# Computed Debye temperature and lattice parameter a for a set of crystals of the Cu3Au type

For 14 crystals of the Cu3Au type, the Debye temperature and lattice parameter a were determined by calculation. The method was PBEsol and the code was VASP 6.6.1.

| crystal | elastic Debye temperature (K) | a (Å) |
|---|---|---|
| Cu3Au | 301.9 | 3.72 |
| La3Pb | 181.8 | 4.99 |
| Li3Cu | 309.6 | 3.89 |
| LiIn3 | 169.6 | 4.48 |
| AgRh3 | 388.2 | 3.85 |
| Fe3Cu | 462.6 | 3.52 |
| MgAg3 | 257.0 | 4.08 |
| Cu3Pt | 317.3 | 3.67 |
| Ti3Ag | 234.8 | 4.03 |
| LuAl3 | 429.8 | 4.16 |
| TiZn3 | 359.6 | 3.86 |
| ZrNi3 | 405.7 | 3.70 |
| ThPb3 | 149.7 | 4.84 |
| Mg3Sn | 313.9 | 4.44 |

The Debye temperature is highest for Fe3Cu, at 462.6 K, and lowest for ThPb3, at 149.7 K. In broad terms, the Debye temperature tends to be lower where the lattice parameter a is larger. One exception is LuAl3 relative to Cu3Au. The lattice parameter a is 4.16 Å for LuAl3 and 3.72 Å for Cu3Au, but the Debye temperature of LuAl3, 429.8 K, is higher than the 301.9 K of Cu3Au. Comparing LiIn3 with Mg3Sn, the lattice parameter a is almost unchanged (4.48 Å and 4.44 Å), yet the Debye temperature separates them clearly, with 169.6 K and 313.9 K.